Surface energy and work function of films with (11-20) faces that contain nitrogen

What follows is a table of 8 films with (11-20) faces that contain nitrogen with their surface energy and work function. None of the values is measured. All were calculated at the PBE level using Quantum ESPRESSO 7.5.

\begin{tabular}{lrrrr}
\hline
crystal & crystal structure & film & surface energy (J/m²) & work function (eV) \\
\hline
TiNbN2(11-20) & P-6m2 & 7.4 Å & 2.6 & 3.90 \\
Zr4C3N(11-20) & R-3m & 8.3 Å & 3.1 & 3.33 \\
HfMoN2(11-20) & P-6m2 & 6.0 Å & 1.5 & 3.89 \\
WN(11-20) & WC type & 7.2 Å & 1.8 & 4.53 \\
TaNbCN(11-20) & R3m & 4.7 Å & 2.8 & 4.12 \\
B4AsPN2(11-20) & P3m1 & 4.4 Å & 0.0 & 5.16 \\
Sc2TaNbN4(11-20) & P-6m2 & 7.7 Å & 2.8 & 3.42 \\
HfTiN2(11-20) & P-6m2 & 9.2 Å & 2.5 & 3.84 \\
\hline
\end{tabular}

Of all the crystals listed, Zr4C3N(11-20) has the highest surface energy (3.1 J/m²) and B4AsPN2(11-20) the lowest (0.0 J/m²). As a rule, though not a strict one, the crystals with a higher surface energy are those with a smaller work function. TaNbCN(11-20) does not fit this tendency: its surface energy is higher than that of HfTiN2(11-20) (2.8 J/m² against 2.5 J/m²), yet its work function is larger (4.12 eV against 3.84 eV).